Here are distance to the site's neighbours and change in volume per atom for 8 point defects in crystals that contain tungsten. None of these are measured. They were calculated with r2SCAN in VASP 6.6.1.

| crystal | crystal structure | defect | mean distance to neighbours (Å) | change in volume (%) |
|---|---|---|---|---|
| W2MoSi6 | C222 | Mn-doped, cell of 36 atoms | 2.57 | −0.7 |
| NbCuWMo | F-43m | Fe-doped, cell of 32 atoms | 2.69 | −0.1 |
| WB2 | P6_3/mmc | Mo-doped, cell of 48 atoms | 2.34 | 0.0 |
| WO3 | P6/mmm | 11.1% Nb | 1.96 | 1.0 |
| WMo | CsCl type | 6.25% Pb | 2.85 | 1.3 |
| Al5W3 | Pmmm | 5% Cd | 2.85 | 1.4 |
| Ti4WC5 | R-3m | 5% S | 2.32 | 2.1 |
| TaWO4 | Cmmm | 6.25% Br | 2.49 | 5.6 |

TaWO4 with 6.25% Br has the largest change in volume per atom, at 5.6 %. Mn-doped W2MoSi6 has the smallest, at −0.7 %. There is no clear link between change in volume per atom and distance to the site's neighbours in these data. The mean change in volume per atom is 0.2 % for the 3 crystals that contain molybdenum, and 2.0 % for the others.